Listed below are 9 crystals that contain lead with their band gap and effective electron mass, as computed with revTPSS in VASP. These calculations used structures relaxed in advance with PBE.

```
crystal,band gap (eV),electron mass (mₑ)
SnPbCl4 (Pmn2_1),3.30,0.8
WPb2O5 (Pnma),1.63,0.8
GePbCl4 (Pmn2_1),2.98,0.7
Ti2SnPb3O9 (Pmm2),1.93,0.7
MgGe2PbN4 (Cm),1.24,0.6
Li2PbTeO6 (R3),1.11,0.4
Ba2TiPbO6 (Fm-3m),1.34,0.4
BaZn4Pb7S12 (Pm),1.41,0.3
Pb6Se5S (Cm),1.32,0.2
```

Crystals with a larger effective electron mass generally have a larger band gap as well. Contrary to this tendency, the band gap of MgGe2PbN4 (1.24 eV) is smaller than that of BaZn4Pb7S12 (1.41 eV), even though the effective electron mass of MgGe2PbN4 (0.6 mₑ) is larger than that of BaZn4Pb7S12 (0.3 mₑ). In addition, WPb2O5 has a larger effective electron mass than GePbCl4 (0.8 mₑ and 0.7 mₑ, respectively) but a smaller band gap (1.63 eV and 2.98 eV, respectively), which constitutes a further exception.